**Mean nearest-neighbour distance, transverse speed of sound and Young's modulus computed for crystals of three elements**

Below are the mean nearest-neighbour distance, transverse speed of sound and Young's modulus of 15 crystals of three elements. The calculations used MEAM as implemented in LAMMPS 22 Jul 2025.

\begin{tabular}{lrrrr}
\hline
crystal & structure & mean nearest-neighbour distance (Å) & transverse speed of sound (km/s) & Young's modulus (GPa) \\
\hline
Fe2Co2Ni & C2/m & 2.4698 & 3.25 & 234 \\
Fe2Co7Ni & P3m1 & 2.4915 & 3.10 & 219 \\
FeCoNi2 & P4mm & 2.4691 & 2.94 & 197 \\
Mn2Co3Ni3 & P-4m2 & 2.5131 & 2.91 & 191 \\
MnFe2Co & Imma & 2.4710 & 2.96 & 188 \\
Fe2CoNi2 & I4mm & 2.4926 & 2.90 & 188 \\
MnFe4Co3 & Cmm2 & 2.4455 & 2.89 & 184 \\
MnFe2Co & C2/m & 2.4395 & 2.93 & 183 \\
Fe3CoNi2 & P4/mmm & 2.4738 & 2.82 & 178 \\
MnFe4Co3 & Pm & 2.4007 & 2.83 & 174 \\
MnFe2Co2 & Fmm2 & 2.4392 & 2.78 & 171 \\
CrFeNi2 & P4mm & 2.4994 & 2.69 & 159 \\
MnFeCo2 & Imm2 & 2.4295 & 2.52 & 144 \\
MnFe2Ni3 & P2/m & 2.4871 & 2.17 & 108 \\
Al6CoNi2 & P-31m & 2.4937 & 3.02 & 107 \\
\hline
\end{tabular}

The transverse speed of sound ranges from 2.17 km/s for MnFe2Ni3 to 3.25 km/s for Fe2Co2Ni. Compared pair by pair, the crystal whose Young's modulus is higher usually has the higher transverse speed of sound too. MnFe4Co3 (Cmm2) and Al6CoNi2 go against this tendency. MnFe4Co3 (Cmm2) has the higher Young's modulus (184 GPa against 107 GPa), yet its transverse speed of sound is lower: 2.89 km/s against 3.02 km/s. Similar Young's moduli do not guarantee similar transverse speeds of sound: MnFe2Ni3 has 108 GPa and 2.17 km/s, Al6CoNi2 has 107 GPa and 3.02 km/s.